Using VASP and LAK, the band gaps were calculated for 15 crystals of two elements, as listed in the table below. Each crystal structure had first been relaxed with r2SCAN+rVV10, and these calculations build on that. Keep in mind that the mean atomic mass comes straight from the formula, not from the calculations.

| crystal | band gap (eV) | mean atomic mass (u) |
|---|---|---|
| BN (P-6m2) | 5.07 | 12 |
| SiC (P-6m2) | 2.29 | 20 |
| CS2 (rutile) | 3.17 | 25 |
| MoO3 (Cmcm) | 0.48 | 36 |
| NiO (rock salt) | 1.08 | 37 |
| GaN (P-6m2) | 2.03 | 42 |
| GeS (Pnma) | 1.51 | 52 |
| Se2C (CdI2 type) | 0.00 | 57 |
| Se2C (Pna2_1) | 2.43 | 57 |
| CrBr3 (R-3) | 2.22 | 73 |
| AuN2 (Fmmm) | 0.00 | 75 |
| AuO2 (Fmmm) | 0.00 | 76 |
| AuS2 (Fmmm) | 0.00 | 87 |
| GeTe (Cmcm) | 0.00 | 100 |
| MoTe2 (P6_3/mmc) | 0.94 | 117 |

As a rule, the band gap goes down as the mean atomic mass goes up, though not in every case. It does not hold for CrBr3 and MoO3. Here the crystal with the higher mean atomic mass, CrBr3 (73 u against 36 u), is also the one whose band gap is larger (2.22 eV against 0.48 eV). For the 3 crystals that contain gold, the mean band gap is 0.00 eV, while the other crystals average 1.77 eV.